**Calculated formation energy, mean nearest-neighbour distance, density and maximum zone-centre phonon frequency without LO shift of crystals of three elements**

The table lists 10 crystals of three elements together with their formation energy, mean nearest-neighbour distance, density and maximum zone-centre phonon frequency without LO shift. All values were calculated with PET-OMat-S in UPET 0.3.1.

| crystal | formation energy (eV/atom) | mean nearest-neighbour distance (Å) | density (g/cm³) | max. phonon at Γ, no LO shift (cm⁻¹) |
|---|---|---|---|---|
| NiPdSn8 (C222) | -0.18 | 2.7520 | 7.6 | 169 |
| WGeC2 (P3m1) | 0.61 | 2.0140 | 9.1 | 635 |
| ZrNbN2 (P4/mmm) | -1.36 | 2.2569 | 7.6 | 468 |
| NiAgRh2 (I4/mmm) | 0.27 | 2.6862 | 10.9 | 232 |
| Mn2HgGe (Pmmm) | 0.19 | 2.6878 | 10.1 | 219 |
| SrZn2Si2 (P-3m1) | -0.09 | 2.6299 | 4.1 | 270 |
| MnAgAs (P4/nmm) | 0.10 | 2.5900 | 7.5 | 188 |
| Ti5Ta3Si8 (Pmm2) | -0.42 | 2.5967 | 6.8 | 404 |
| MnCoNi6 (P4/mmm) | -0.05 | 2.4801 | 8.7 | 279 |
| CuRuMo2 (P4mm) | 0.22 | 2.6412 | 10.3 | 218 |

The maximum zone-centre phonon frequency without LO shift ranges from 169 cm⁻¹ for NiPdSn8 to 635 cm⁻¹ for WGeC2. So WGeC2 has the highest value, and NiPdSn8 has the lowest. Next we compare the maximum zone-centre phonon frequency without LO shift with the mean nearest-neighbour distance. Crystals with a higher maximum zone-centre phonon frequency without LO shift mostly have a smaller mean nearest-neighbour distance. An example against the trend is NiAgRh2 compared with MnAgAs. With 232 cm⁻¹ against 188 cm⁻¹, NiAgRh2 has the higher maximum zone-centre phonon frequency without LO shift. Its mean nearest-neighbour distance, however, is larger: 2.6862 Å against 2.5900 Å.